### Table of bulk modulus and volume per atom for crystals of space group P-43m

The following table summarises bulk modulus and volume per atom for 11 crystals of space group P-43m. The values were computed in UPET at the PET-OMAD-S level.

```
crystal,bulk modulus (GPa),volume per atom (Å³)
Al4PN3,157,12.65
B4Sb3As,106,16.71
Al4As3N,89,18.98
Si7Ge,85,20.32
Si3Ge4Sn,67,22.86
Al4Sb3As,55,27.48
Ga4Sb3As,52,26.98
Na3Li4AgS4,36,18.75
NaLiZn3Te4,36,28.22
Na3LiI4,11,40.60
Li3VTe4,7,34.60
```

The bulk modulus and the volume per atom tend to move in opposite directions, a higher bulk modulus usually being accompanied by a smaller volume per atom. One departure from this is found for Si3Ge4Sn compared with Na3Li4AgS4. The bulk modulus is higher for Si3Ge4Sn (67 GPa against 36 GPa), but the volume per atom is larger (22.86 Å³ against 18.75 Å³).

With one element moved down its group and the rest kept, the bulk modulus drops step by step (B4Sb3As 106 GPa, Al4Sb3As 55 GPa, Ga4Sb3As 52 GPa). A mean bulk modulus of 22 GPa is obtained for the 4 crystals that contain lithium, compared with 87 GPa for the rest.